Defect formation energy and maximum gap near the Fermi level across a set of point defects in crystals that contain antimony

For 14 point defects in crystals that contain antimony, the table gives the defect formation energy and maximum gap near the Fermi level obtained from PBE+D3(BJ) calculations in Quantum ESPRESSO.

```
crystal       crystal structure                                                                              defect  defect formation energy (eV)  max. gap near the Fermi level (eV)
Sb2Te2Se                   R-3m                Sb vacancy, +2% biaxial strain in the (0001) plane, cell of 34 atoms                          2.04                                 0.2
Sb2Te3                     R-3m  Te vacancy (3-fold site), +2% biaxial strain in the (0001) plane, cell of 34 atoms                          1.73                                 0.2
Bi2Sb2Te3Se3                R3m                         Sb-on-Bi antisite (next to 3 Se and 3 Te), cell of 30 atoms                          0.26                                 0.2
Sb4Te3Se3                  P2/m                                          Te vacancy (3-fold site), cell of 29 atoms                          1.51                                 0.2
Bi3SbTe6                    R3m                                          Te vacancy (site 5 of 6), cell of 29 atoms                          1.96                                 0.2
BiSb3Te6                    R3m                                          Sb vacancy (site 2 of 3), cell of 29 atoms                          1.74                                 0.3
BiSbTe3                      Cm                                          Te vacancy (site 9 of 9), cell of 29 atoms                          1.54                                 0.3
Sb4Te5S                      P1                                    S-on-Te antisite (site 4 of 5), cell of 30 atoms                         -0.22                                 0.3
Sb2TeSeS                    R3m                                                  Sb-on-S antisite, cell of 35 atoms                          0.91                                 0.3
BiSb3Te4Se2                 R3m                                          Sb vacancy (site 1 of 3), cell of 29 atoms                          1.85                                 0.4
Sb2TeSe2                   R-3m                                                        Sb vacancy, cell of 34 atoms                          1.67                                 0.4
BiSbTeSe2                   R3m                                                        Te vacancy, cell of 34 atoms                          1.85                                 0.4
SbSeBr                     Pnma                                                        Sb vacancy, cell of 23 atoms                          2.42                                 0.4
Sb2S3                      C2/m                                          Sb vacancy (5-fold site), cell of 29 atoms                          1.81                                 0.9
```

No clear link between the defect formation energy and the maximum gap near the Fermi level appears among these crystals. Of the entries, 3 contain sulfur, and their mean defect formation energy is 0.83 eV, compared with 1.69 eV for the remaining crystals. For the defects, which are neutral, the energies assume that atoms are exchanged with the pure elements.